Table: change in volume per atom, distance to the site's neighbours and density of states near the Fermi level of point defects in crystals that contain nickel

Below are the change in volume per atom, distance to the site's neighbours and density of states near the Fermi level of 10 point defects in crystals that contain nickel. All values come from PBE calculations run in VASP 6.6.1.

| crystal | crystal structure | defect | change in volume (%) | mean distance to neighbours (Å) | DOS within 0.4 eV of the Fermi level (states/eV per atom) |
|---|---|---|---|---|---|
| Al3Ni2 | R-3m | 25% Pd | 3.736 | 2.727 | 0.636 |
| GaNi | CsCl type | Pb-doped, cell of 32 atoms | 3.270 | 2.680 | 0.483 |
| Al2CoNi | P4/mmm | 12.5% Au | 2.397 | 2.615 | 0.462 |
| Al4NiPt | I422 | 12.5% Ag | 1.419 | 2.735 | 0.420 |
| CoNiPt2Si4 | Pm | 25% Ag, +0.5% biaxial strain in the (001) plane | 0.705 | 2.679 | 0.305 |
| Ni2Si | Pnma | 12.5% Al | 0.474 | 2.477 | 0.431 |
| MnCo4Ni3 | P-4m2 | 8.33% Cu | 0.364 | 2.522 | 1.197 |
| Fe3Co2Ni | P-3m1 | Li-doped, cell of 36 atoms | −0.086 | 2.463 | 0.956 |
| Ni3Pt | Cu3Au type | Zn-doped, cell of 32 atoms | −0.735 | 2.562 | 1.501 |
| Ni3PtSi8 | P4/mmm | Fe-doped, cell of 24 atoms | −1.249 | 2.329 | 0.250 |

In general, a larger distance to the site's neighbours goes with a larger change in volume per atom in this table. The tendency does not hold for Al4NiPt with 12.5% Ag and Pb-doped GaNi. Although Al4NiPt with 12.5% Ag has a larger distance to the site's neighbours (2.735 Å against 2.680 Å), its change in volume per atom is smaller (1.419 % against 3.270 %). Averaged over the 3 crystals that contain aluminium, the change in volume per atom is 2.517 %. For the rest of the table the mean is 0.392 %.